The table lists the volume per atom, density and elastic constant C44 of 7 crystals of two elements, calculated with PBEsol in CP2K. Of the listed quantities, the mean atomic mass is the one that does not depend on the calculations, since the formula determines it.

```
crystal              volume per atom (Å³)  density (g/cm³)  C44 (GPa)  mean atomic mass (u)
IrO2 (Pa-3)                           9.6            12.96        177                 74.74
Ge3N4 (P6_3/m)                       12.8             5.09         66                 39.13
PtAs (NiAs type)                     17.9            12.51         16                135.00
LuAl2 (cubic Laves)                  18.9             6.70         62                 76.31
LaP (rock salt)                      27.1             5.21         34                 84.94
ZnTe (zinc blende)                   28.5             5.63         32                 96.49
CdSe (wurtzite)                      28.6             5.56         12                 95.69
```

With 177 GPa, the elastic constant C44 of IrO2 is the highest in the table. The elastic constant C44 of CdSe, 12 GPa, is the lowest. The elastic constant C44 mostly runs against the mean atomic mass: crystals with a higher mean atomic mass generally show a lower elastic constant C44. An exception can be seen in IrO2 and Ge3N4. With a mean atomic mass of 74.74 u against 39.13 u, IrO2 has the higher mean atomic mass, and still its elastic constant C44 is higher: 177 GPa against 66 GPa for Ge3N4.